**Calculated band gaps for crystals that contain bismuth**

For 7 crystals that contain bismuth, I calculated the band gaps with RPBE in Quantum ESPRESSO 7.5, and the results are in the table below. Before these calculations, I relaxed the structures with PBEsol. The mean atomic mass in the table is not a calculated result. It follows directly from the formula.

| crystal | structure | mean atomic mass (u) | band gap (eV) |
|---|---|---|---|
| CoBiO3 | P4mm | 63.2 | 0.0 |
| PtBi | NiAs type | 202.0 | 0.0 |
| MoBi2O6 | Cmce | 67.8 | 0.2 |
| FeCoBi2O6 | R3 | 62.9 | 0.4 |
| LiSn2BiO6 | R3 | 54.9 | 2.1 |
| YV2BiO8 | I-4 | 44.0 | 2.5 |
| AlBiO3 | R3m | 56.8 | 2.7 |

On the whole, the band gap falls as the mean atomic mass rises in this table. MoBi2O6 doesn't follow this. Its mean atomic mass is higher than that of CoBiO3 (67.8 u against 63.2 u), yet its band gap, 0.2 eV, is larger than the 0.0 eV of CoBiO3.